Computed values: density of states near the Fermi level, outward shift of the neighbours and defect formation energy of point defects in crystals that contain nickel

The table lists 10 point defects in crystals that contain nickel with their density of states near the Fermi level, outward shift of the neighbours and defect formation energy. All values were calculated with r2SCAN in the unnamed plane-wave code.

```
crystal,crystal structure,defect,DOS within 0.4 eV of the Fermi level (states/eV per atom),mean outward shift of neighbours (Å),defect formation energy (eV)
NiPtSi2,Pm,"Pt vacancy (site 3 of 3), cell of 23 atoms",0.292,-0.09,2.1
ZrNi3,P6_3/mmc,"Zr vacancy, cell of 23 atoms",1.091,-0.07,3.5
NiAg2Sn,P4/nmm,"Ag vacancy (13-fold site), cell of 31 atoms",0.455,-0.05,0.5
NiPdSi2,Pmn2_1,"Ni vacancy, cell of 31 atoms",0.277,-0.03,2.0
Ni8Ge,I4/mmm,"Ni vacancy (next to 2 Ge and 10 Ni), cell of 26 atoms",1.046,-0.03,1.1
Ni3RuSi8,Pm-3m,"Ni vacancy, cell of 23 atoms",0.221,0.00,2.5
SrNi2Ge,P6_3/mmc,"Ni vacancy, cell of 31 atoms",0.572,0.00,0.5
CoNi3Si8,Cmmm,"Si vacancy (next to 4 Ni), cell of 23 atoms",0.243,0.03,1.4
Ni3PdSi4,Pm,"Si-on-Ni antisite (site 3 of 3), cell of 32 atoms",0.311,0.06,2.8
TiAlNi2,Heusler,"Al-on-Ni antisite, cell of 32 atoms",0.688,0.08,0.8
```

Sorting by density of states near the Fermi level does not sort by outward shift of the neighbours. In this set they seem unrelated.

These are neutral defects. The pure elements serve as the source and sink of atoms for their energies.